Calculated density and elastic constant C33 of crystals that contain nitrogen

For 16 crystals that contain nitrogen, the table gives the density and elastic constant C33 obtained from PET-OMat-S+D3(BJ) calculations in UPET.

| crystal | density (g/cm³) | C33 (GPa) |
|---|---|---|
| Zn2NCl (R3m) | 4.51 | 49 |
| InB5N6 (P-62m) | 3.55 | 84 |
| Sn3N4 (P31c) | 5.74 | 157 |
| ScInN2 (R3m) | 5.19 | 219 |
| Zr3Ge3N8 (R3) | 5.65 | 220 |
| Sn3N4 (P6_3/m) | 5.83 | 244 |
| Al2PN (R3m) | 2.78 | 276 |
| YInN2 (I4_1/amd) | 7.06 | 310 |
| Sc3In2N5 (I4/mmm) | 6.09 | 311 |
| YScInN3 (P3m1) | 6.32 | 321 |
| AlGa4InN6 (R3) | 5.85 | 330 |
| MgSiN2 (P3m1) | 3.09 | 341 |
| Sc4InN5 (I4/mmm) | 5.25 | 350 |
| Y2Sc3N5 (I4/mmm) | 5.05 | 374 |
| YSc2N3 (P-3m1) | 4.99 | 387 |
| Si3Ge3N8 (R3) | 4.69 | 452 |

In this table, the elastic constant C33 and the density show no clear relation. The highest density in the table belongs to YInN2 (7.06 g/cm³), the lowest to Al2PN (2.78 g/cm³).